# Computed band gaps for crystals of four elements

Here are 11 crystals of four elements. We calculated their band gaps with revPBE, using Quantum ESPRESSO 7.5. Structures first, then these numbers. The structures were relaxed with PBE. Everything is calculated except the mean atomic mass. That one you read off the formula. revPBE band gaps are usually smaller than measured. So read these numbers with that in mind.

| crystal | mean atomic mass (u) | band gap (eV) |
|---|---|---|
| NaLaZr2O6 (I-42m) | 44.03 | 3.742 |
| Ca2ScNbO6 (P4/mmm) | 31.40 | 1.464 |
| Ca4SeCI2 (C2/m) | 63.14 | 0.935 |
| Sc4In2BN7 (Imm2) | 37.02 | 0.437 |
| SnPbTeS (R3m) | 121.39 | 0.300 |
| YSc6AlN8 (Pmm2) | 31.11 | 0.207 |
| AlNiPtAs (Pmn2_1) | 88.92 | 0.000 |
| AlGa5Sb3N3 (Pm) | 65.24 | 0.000 |
| Cs2AuPtF6 (Fm-3m) | 77.19 | 0.000 |
| Sc6AlBiN8 (Pmm2) | 38.61 | 0.000 |
| Li2VCoP2 (P-4m2) | 30.95 | 0.000 |

Compare the mean atomic mass with the band gap. There's no clear pattern in this table.